## Computed maximum shift of a host atom and outward shift of the neighbours of point defects in crystals that contain germanium

This data set lists the maximum shift of a host atom and outward shift of the neighbours of 19 point defects in crystals that contain germanium, all calculated with SevenNet-l3i5 in SevenNet.

```
crystal	crystal structure	defect	max. shift of a host atom (Å)	mean outward shift of neighbours (Å)
SiGeSnN4	P2_1/m	N-on-Ge antisite, cell of 28 atoms	0.60	-0.093
GeO2	P4_2/mnm	O vacancy, cell of 23 atoms	0.15	-0.017
SiGe	Pmma	Ge-on-Si antisite, +3% biaxial strain in the (010) plane, cell of 32 atoms	0.05	0.049
Ge2Sn3	R-3m	Ge-on-Sn antisite (next to 3 Ge and 1 Sn), cell of 30 atoms	0.14	-0.134
NbGe3	Pm-3n	Nb vacancy, cell of 31 atoms	0.08	0.079
HfGeSn2O8	Imm2	O vacancy (site 2 of 4), cell of 35 atoms	0.35	0.004
Ti4PdPt3Ge4	P-43m	Pd-on-Ge antisite, cell of 24 atoms	0.14	0.086
Fe3Ge	Cu3Au type	Fe vacancy, cell of 31 atoms	0.05	-0.012
Si2Ge5Sn	P3m1	Sn vacancy, cell of 31 atoms	0.47	-0.459
Si9Ge	Cm	Ge-on-Si antisite (site 7 of 9), cell of 30 atoms	0.04	0.041
Mg2SiGeN4	Pc	N vacancy (site 4 of 4), cell of 31 atoms	0.28	-0.103
Zn2SiGeN4	Pc	Si-on-Ge antisite, cell of 32 atoms	0.11	-0.099
SiGe3	R-3m	Ge vacancy (site 3 of 3), cell of 31 atoms	0.46	-0.377
Si3Ge7	R3m	Si vacancy (site 3 of 3), cell of 29 atoms	0.44	-0.253
Si5Ge3	P3m1	Si vacancy (site 5 of 5), cell of 31 atoms	2.08	-0.580
Si3Ge	C2	Si-on-Ge antisite, cell of 24 atoms	0.06	-0.045
GeSn	Pmma	Sn-on-Ge antisite, cell of 32 atoms	0.15	0.149
SiGe3Sn2N8	Pm	Sn vacancy (site 2 of 2), cell of 27 atoms	0.26	-0.034
Si5GeN8	I-4	N vacancy (next to 1 Ge and 2 Si), cell of 27 atoms	0.37	-0.122
```

The Sn-on-Ge antisite in GeSn has the largest outward shift of the neighbours in this set, 0.149 Å, while the Si vacancy in Si5Ge3 has the smallest, -0.580 Å. Crystals with a larger maximum shift of a host atom mostly have a smaller outward shift of the neighbours, though not in every case. Compare the O vacancy in HfGeSn2O8 with the Si-on-Ge antisite in Zn2SiGeN4. Although the O vacancy in HfGeSn2O8 has the larger maximum shift of a host atom (0.35 Å, against 0.11 Å for the Si-on-Ge antisite in Zn2SiGeN4), its outward shift of the neighbours of 0.004 Å is larger than the -0.099 Å of the Si-on-Ge antisite in Zn2SiGeN4. The mean outward shift of the neighbours is -0.173 Å for the 12 crystals that contain silicon and 0.022 Å for all the others.